**Density of states near the Fermi level, mean nearest-neighbour distance, surface energy and work function of films that contain bismuth**

The density of states near the Fermi level, mean nearest-neighbour distance, surface energy and work function of 8 films that contain bismuth are collected here. Each value is the result of a calculation with PBEsol in VASP 6.6.1.

```
crystal	crystal structure	film	DOS within 0.2 eV of the Fermi level (states/eV per atom)	mean nearest-neighbour distance (Å)	surface energy (J/m²)	work function (eV)
La2Bi(100)	I4/mmm	4.6 Å	1.98	3.258	0.9	2.8
NaYBi(100)	I4/mmm	7.2 Å	0.90	3.138	0.7	3.3
PbBi(010)	P2_1/m	13.4 Å	0.50	3.188	0.4	4.0
YBi(001)	rock salt	12.5 Å	0.14	3.078	0.6	4.1
MnGaFeBi(100)	Pmn2_1	4.1 Å	1.01	2.530	1.0	4.3
BiSb3(11-20)	R3m	4.4 Å	0.29	2.912	0.3	4.4
AuSnBi(11-20)	P3m1	4.2 Å	0.67	2.768	0.6	4.4
InNi2AuBi(11-20)	P3m1	6.5 Å	0.61	2.585	1.0	4.5
```

In most pairs of crystals, the one with the larger mean nearest-neighbour distance has the smaller work function. Compare BiSb3(11-20) with MnGaFeBi(100). With 2.912 Å against 2.530 Å, BiSb3(11-20) has the larger mean nearest-neighbour distance. Its work function, however, is larger, at 4.4 eV against 4.3 eV. Among these crystals, La2Bi(100) has the largest mean nearest-neighbour distance (3.258 Å) and MnGaFeBi(100) the smallest mean nearest-neighbour distance (2.530 Å).